### Computed net spin moment per atom and mean nearest-neighbour distance of crystals of space group P3m1

The table gives net spin moment per atom and mean nearest-neighbour distance of 11 crystals of space group P3m1. These are calculated values, obtained with PBE in GPAW.

```
crystal  net moment per atom (μB)  mean nearest-neighbour distance (Å)
MnCdSe2                       1.2                               2.5817
Co2NiRh                       1.2                               2.4994
AlFePN                        1.0                               2.0291
CoRh                          0.9                               2.5310
TaCoMo                        0.7                               2.6730
NiPt                          0.5                               2.5707
MnZn4S5                       0.5                               2.3641
CoCuSe2                       0.4                               2.3291
AlCoPt                        0.2                               2.5069
LaTiO3                        0.2                               2.1710
TiAl2Co                       0.1                               2.5702
```

No clear link between the net spin moment per atom and the mean nearest-neighbour distance appears in these results.